### Calculated band gap and electron affinity of films that contain niobium

The table gives calculated values for 8 films that contain niobium. It shows the band gap and electron affinity. We used HSE06@PBE in GPAW for all of them. The crystal structures were relaxed with PBEsol before these calculations.

```
crystal,crystal structure,film,band gap (eV),electron affinity (eV)
LaNbO4(010),C2/c,11.4 Å,5.68,2.4
TaNbO5(010),P2_1/m,7.7 Å,4.34,3.3
NbAlO4(001),C2/m,18.5 Å,5.28,2.9
Li2TaNbO6(11-20),R-3,7.7 Å,4.71,3.4
YNbSN2(11-20),P-6m2,3.6 Å,2.54,4.2
Nb2O5(010),Pmmn,6.4 Å,3.71,3.3
LiNbO3(11-20),R3c,10.3 Å,5.05,3.1
LiNbS3(11-20),R-3,12.3 Å,2.03,4.8
```

The band gap and the electron affinity tend to move in opposite directions. A crystal with a larger band gap usually has a smaller electron affinity. Li2TaNbO6(11-20) does not fit the trend when compared with Nb2O5(010). It has the larger band gap of the two (4.71 eV and 3.71 eV). However, its electron affinity is larger (3.4 eV and 3.3 eV). The band gap is largest for LaNbO4(010), at 5.68 eV. It is smallest for LiNbS3(11-20), at 2.03 eV.